For 10 crystals of three elements, shear modulus and maximum zone-centre phonon frequency without LO shift were calculated with EAM using LAMMPS. The results are listed below.

<table>
<tr><th>crystal</th><th>shear modulus (GPa)</th><th>max. phonon at Γ, no LO shift (cm⁻¹)</th></tr>
<tr><td>TaCoCu (Imma)</td><td>66</td><td>404.93</td></tr>
<tr><td>Co2NiCu2 (R3m)</td><td>64</td><td>297.81</td></tr>
<tr><td>Fe2CoPd5 (P4/mmm)</td><td>59</td><td>240.31</td></tr>
<tr><td>Fe3Co2Ni (P4/mmm)</td><td>59</td><td>282.27</td></tr>
<tr><td>CoNiPt (Imm2)</td><td>57</td><td>259.49</td></tr>
<tr><td>FeNiPt2 (Pmmm)</td><td>55</td><td>239.89</td></tr>
<tr><td>Fe3Ni5Pt4 (Pmmm)</td><td>54</td><td>271.58</td></tr>
<tr><td>Fe2CoNi (R3m)</td><td>45</td><td>293.01</td></tr>
<tr><td>AlCo3Cu4 (P3m1)</td><td>40</td><td>302.83</td></tr>
<tr><td>CoCuAg (P2_1/m)</td><td>39</td><td>255.72</td></tr>
</table>

Of all entries, TaCoCu shows the highest maximum zone-centre phonon frequency without LO shift and FeNiPt2 the lowest: 404.93 cm⁻¹ against 239.89 cm⁻¹. The data show no consistent pattern between maximum zone-centre phonon frequency without LO shift and shear modulus.

A similar maximum zone-centre phonon frequency without LO shift does not mean a similar shear modulus: Co2NiCu2 and Fe2CoNi have 297.81 cm⁻¹ and 293.01 cm⁻¹, but 64 GPa and 45 GPa. Averaged over the 4 crystals that contain copper, maximum zone-centre phonon frequency without LO shift is 315.32 cm⁻¹. Over the other crystals it is 264.43 cm⁻¹.